Calculated values of ionisation energy and electron affinity for films with (11-20) faces that contain sulfur

All values in the table below are results of calculations with HSEsol in VASP. They give the ionisation energy and electron affinity of 15 films with (11-20) faces that contain sulfur. The crystal structures had previously been relaxed with PBEsol.

```
crystal,crystal structure,film,ionisation energy (eV),electron affinity (eV)
Ca2SF2(11-20),–,"10 Å, Ca at the surface",5.243,1.242
Ba2SO(11-20),R-3m,4.1 Å,4.478,1.340
YCuSO(11-20),R3m,5.7 Å,4.595,2.109
Ca6Pb4S5F10(11-20),–,"10 Å, Pb at the surface",5.526,2.458
Al2CS(11-20),R3m,3.4 Å,5.335,2.714
MgZn2S3(11-20),R3m,7.7 Å,7.000,3.017
ScInSeS(11-20),–,"7 Å, Se at the surface",5.099,3.407
ScCuS2(11-20),P3m1,9.3 Å,5.581,3.531
ScInTeS(11-20),–,"7 Å, Te at the surface",5.034,3.665
Zn2Hg2TeS3(11-20),–,"8 Å, Te at the surface",6.016,3.704
GeS(11-20),R3m,3.8 Å,5.433,3.746
Hg2SeS(11-20),P3m1,4.3 Å,6.122,3.836
ZnHgSeS(11-20),P3m1,8.0 Å,6.261,4.130
ZnHgS2(11-20),–,"8 Å, S at the surface",6.503,4.159
CdHgSeS(11-20),R3m,8.5 Å,6.240,4.423
```

The ionisation energy and the electron affinity tend to rise together across the table. A counterexample is provided by Ca6Pb4S5F10(11-20) and ScInTeS(11-20). The ionisation energy is 5.526 eV for Ca6Pb4S5F10(11-20) and 5.034 eV for ScInTeS(11-20), so that of Ca6Pb4S5F10(11-20) is higher. The electron affinity is 2.458 eV for Ca6Pb4S5F10(11-20) and 3.665 eV for ScInTeS(11-20), so that of Ca6Pb4S5F10(11-20) is smaller. With almost equal ionisation energy, at 5.243 eV for Ca2SF2(11-20) and 5.335 eV for Al2CS(11-20), the two crystals differ distinctly in electron affinity, at 1.242 eV and 2.714 eV respectively.